The formation energy, density and volume per atom given below for 14 crystals of four elements come from calculations with MACE-MPA-0 in MACE. The mean atomic mass listed in the table is taken from the formula rather than from the calculations.

```
crystal,structure,formation energy (eV/atom),density (g/cm³),volume per atom (Å³),mean atomic mass (u)
Al8NiCuIr2,C222,-0.53,6.60,15.2,60.21
YSc3Al2N6,C2/m,-1.52,4.46,11.2,30.15
NiPt5SiGe2,Pm,-0.45,14.92,14.9,134.16
Pd3Ru3Si2Ge,P-6,-0.41,9.73,14.2,83.47
Zn4SiGe3O12,R3,-1.76,6.02,9.6,34.97
TiAlMoC,P6_3mc,-0.52,5.68,13.4,45.70
Mn3Co3AsP2,P-62m,-0.50,7.39,12.0,53.16
MgCd2PbO4,Amm2,-1.46,6.12,17.7,65.04
La2AlGaO6,P4/mbm,-3.14,6.72,11.6,47.05
Al4SbAs2P,R3m,-0.40,3.56,23.9,51.31
AlCuSi2O6,C2/c,-2.61,2.81,14.4,24.27
Ti12Al3InN4,Im-3m,-1.00,4.81,14.3,41.31
ScAl2GaO6,Pm,-2.93,4.06,10.8,26.46
TiNb3C2N2,P-6m2,-0.91,7.28,10.8,47.33
```

Of all the crystals listed, NiPt5SiGe2 has the highest density (14.92 g/cm³) and AlCuSi2O6 the lowest (2.81 g/cm³). The mean atomic mass tends to follow the density, being higher for most crystals whose density is higher.

A counterexample is Zn4SiGe3O12, whose density (6.02 g/cm³) is higher than that of Al4SbAs2P (3.56 g/cm³) but whose mean atomic mass (34.97 u) is lower than the value for Al4SbAs2P (51.31 u). Density is the mean atomic mass divided by the volume per atom, and this explains why Al4SbAs2P is less dense than Zn4SiGe3O12 despite its heavier atoms: each atom takes up more room, 23.9 Å³ compared with 9.6 Å³.